For 9 point defects in crystals that contain tin, the outward shift of the neighbours and maximum shift of a host atom were calculated with PBEsol using VASP and are given below.

```
crystal     crystal structure                                                defect  mean outward shift of neighbours (Å)  max. shift of a host atom (Å)
Si5Sn3                   P3m1           Sn vacancy (next to 4 Sn), cell of 31 atoms                                  -0.6                          0.582
SnPbSeS                   R3m                    Sn-on-S antisite, cell of 28 atoms                                   0.1                          0.097
ZnSnSb2                 I-42d                   Zn-on-Sn antisite, cell of 32 atoms                                  -0.2                          0.186
Zn2GeSnO6                  R3            Zn vacancy (site 2 of 2), cell of 39 atoms                                   0.1                          0.192
In3Au2Sn                  R3m  Au vacancy (next to 7 In and 1 Sn), cell of 23 atoms                                  -0.1                          0.162
Sc2Ni2SnTe                R3m                   Sn-on-Te antisite, cell of 24 atoms                                   0.0                          0.055
Ge3Sn3N8                  P-6   N vacancy (next to 2 Ge and 1 Sn), cell of 27 atoms                                  -0.1                          0.461
HfSi2SnO8               I-4m2             O vacancy (3-fold site), cell of 35 atoms                                  -0.2                          0.538
GeSnO4                   Cmmm                   Ge-on-Sn antisite, cell of 24 atoms                                  -0.1                          0.133
```

The largest maximum shift of a host atom in the table is found for the Sn vacancy in Si5Sn3 (0.582 Å), the smallest for the Sn-on-Te antisite in Sc2Ni2SnTe (0.055 Å). Crystals with a larger outward shift of the neighbours tend to have a smaller maximum shift of a host atom. An exception is formed by the Zn vacancy in Zn2GeSnO6 and the Ge-on-Sn antisite in GeSnO4: the Zn vacancy in Zn2GeSnO6 has the larger outward shift of the neighbours (0.1 Å against -0.1 Å), yet its maximum shift of a host atom is larger (0.192 Å against 0.133 Å).